**The volume per atom and density of crystals that contain tantalum**

This table gives calculated volume per atom and density for 14 crystals that contain tantalum. The method is HSE06, and the program is the unnamed code. Mean atomic masses are given by the formula of each crystal and are not results of the calculations.

| crystal | mean atomic mass (u) | volume per atom (Å³) | density (g/cm³) |
|---|---|---|---|
| Ta2Se5 (Cmmm) | 108.1 | 28.095 | 6.390 |
| Ta5Nb (R-3m) | 166.3 | 18.515 | 14.912 |
| Ta3WSi2 (Fmm2) | 130.5 | 15.567 | 13.918 |
| TaPt4 (I4/m) | 192.3 | 15.466 | 20.642 |
| ZrTaV4 (F-43m) | 79.3 | 15.412 | 8.547 |
| Zr2Ta2CN (P3m1) | 95.1 | 14.860 | 10.622 |
| TaPd3Rh5 (Imm2) | 112.8 | 14.252 | 13.137 |
| TaNb5Co4Cu2 (I4/mmm) | 84.0 | 14.109 | 9.889 |
| TaCo2Si2 (I4/mmm) | 71.0 | 12.310 | 9.577 |
| Ta2V2CN (P3m1) | 81.6 | 12.011 | 11.286 |
| TaRuN (P4/nmm) | 98.7 | 11.799 | 13.887 |
| TaNbN2 (Pmma) | 75.5 | 10.472 | 11.967 |
| TiTa2NbN4 (Pmm2) | 69.8 | 10.411 | 11.139 |
| Ta5Mo3N8 (Amm2) | 81.5 | 10.243 | 13.219 |

Ta2Se5 has the largest volume per atom in the table, 28.095 Å³, and Ta5Mo3N8 has the smallest, at 10.243 Å³. Crystals with a higher mean atomic mass mostly have a larger volume per atom as well. Compare TaRuN with ZrTaV4: a higher mean atomic mass for TaRuN (98.7 u against 79.3 u) comes with a smaller volume per atom (11.799 Å³ against 15.412 Å³). The trend also fails for TaPt4 relative to Ta2Se5. Although its mean atomic mass is higher (192.3 u versus 108.1 u), TaPt4 has a volume per atom of 15.466 Å³, which is smaller than the 28.095 Å³ of Ta2Se5. A mean volume per atom of 11.633 Å³ holds for the 6 crystals that contain nitrogen, against 16.716 Å³ for the rest.